### Results for distance to the site's neighbours and substitution energy of point defects in crystals that contain indium

The distance to the site's neighbours and substitution energy of 8 point defects in crystals that contain indium have been calculated with PET-MAD-S 1.6, using UPET. The results are collected in the following table.

```
crystal    crystal structure                      defect  mean distance to neighbours (Å)  substitution energy (eV)
Ti4AlInC2              P-6m2   B-doped, cell of 32 atoms                           2.1650                      1.59
InCuO2                  R-3m  Pb-doped, cell of 28 atoms                           2.3204                      0.40
AlInAsP                   Pm  Pb-doped, cell of 24 atoms                           2.6570                      1.33
InAg3             Cu3Au type  Sn-doped, cell of 32 atoms                           2.9803                      0.32
La4InTe3              I4/mmm  Pb-doped, cell of 32 atoms                           3.2388                     −0.92
InAlSb2                P-4m2  Ge-doped, cell of 32 atoms                           2.5407                      0.70
In                    I4/mmm  Bi-doped, cell of 32 atoms                           3.4043                      0.19
GaInSbAs                 R3m  Mg-doped, cell of 28 atoms                           2.6683                     −0.07
```

A tendency is seen for the distance to the site's neighbours to fall as the substitution energy rises: a higher substitution energy mostly goes with a smaller distance to the site's neighbours. Against the trend, a higher substitution energy is found for Pb-doped AlInAsP than for Pb-doped InCuO2 (1.33 eV and 0.40 eV), whereas the distance to the site's neighbours of Pb-doped AlInAsP is larger: 2.6570 Å, compared with 2.3204 Å.

For Bi-doped In a distance to the site's neighbours of 3.4043 Å was obtained, the largest in the set, and for B-doped Ti4AlInC2 one of 2.1650 Å, the smallest. Averaged over the 3 crystals that contain aluminium, the distance to the site's neighbours is 2.4542 Å, while the remaining crystals average 2.9224 Å.